## Mean nearest-neighbour distance, basal-plane Drude plasma energy and product of resistivity and mean free path computed for crystals that contain antimony

Using the unnamed code at the PBEsol level, we obtain the mean nearest-neighbour distance, basal-plane Drude plasma energy and product of resistivity and mean free path for 11 crystals that contain antimony. The table below summarizes them.

```
crystal    structure  mean nearest-neighbour distance (Å)  basal-plane Drude plasma energy (eV)  resistivity × mean free path (×10⁻¹⁶ Ω m²)
NaZnSb        P4/nmm                                2.903                                 2.125                                      85.203
Ga2SbAsN2       P3m1                                2.137                                 3.640                                      35.818
TaSb2         I4/mcm                                2.884                                 3.981                                      13.397
Zr2CuSb3       P-4m2                                2.857                                 4.056                                      19.531
SrCu2Sb2       P-3m1                                2.710                                 4.150                                      18.495
ZnInSb        P4/nmm                                2.925                                 6.478                                      14.440
Al3SbN2         P3m1                                2.038                                 6.850                                      22.966
InAg2Sb        P-6m2                                2.808                                 6.863                                      12.482
InCu2Sb        P-6m2                                2.580                                 7.449                                      11.093
Ga2SbP          R-3m                                2.623                                 8.010                                       8.814
Ag2AuSb        P-3m1                                2.851                                 8.154                                      10.061
```

As a rule, though not without exception, the crystals with the higher basal-plane Drude plasma energy show the smaller product of resistivity and mean free path. Compare Al3SbN2 with TaSb2. The basal-plane Drude plasma energy of Al3SbN2 is higher (6.850 eV against 3.981 eV), while its product of resistivity and mean free path is larger (22.966 ×10⁻¹⁶ Ω m² against 13.397 ×10⁻¹⁶ Ω m²). For the product of resistivity and mean free path, NaZnSb marks the upper end of the table at 85.203 ×10⁻¹⁶ Ω m², and Ga2SbP marks the lower end at 8.814 ×10⁻¹⁶ Ω m².